Band gaps of crystals of space group Imma, computed values

For 9 crystals of space group Imma, the band gaps given here were obtained from LDA calculations carried out with GPAW. The column of mean atomic masses is taken from the formulas and does not come from the calculations.

<table>
<tr><th>crystal</th><th>band gap (eV)</th><th>mean atomic mass (u)</th></tr>
<tr><td>MgAgPt</td><td>0.0</td><td>109</td></tr>
<tr><td>Mg2PtO4</td><td>1.0</td><td>44</td></tr>
<tr><td>MgSn2O4</td><td>0.8</td><td>47</td></tr>
<tr><td>TaNbC2</td><td>0.0</td><td>74</td></tr>
<tr><td>MgSi2O4</td><td>1.2</td><td>21</td></tr>
<tr><td>MgGe2O4</td><td>1.1</td><td>33</td></tr>
<tr><td>AlPtPb</td><td>0.0</td><td>143</td></tr>
<tr><td>BaSrO2</td><td>1.9</td><td>64</td></tr>
<tr><td>ZrSnS4</td><td>0.2</td><td>56</td></tr>
</table>

There is a general tendency for the mean atomic mass to be lower in crystals whose band gap is larger. BaSrO2 and Mg2PtO4 go against this: BaSrO2 has the larger band gap of the two (1.9 eV against 1.0 eV), yet its mean atomic mass is higher (64 u against 44 u). The band gap decreases step by step along the series MgSi2O4 1.2 eV, MgGe2O4 1.1 eV, MgSn2O4 0.8 eV.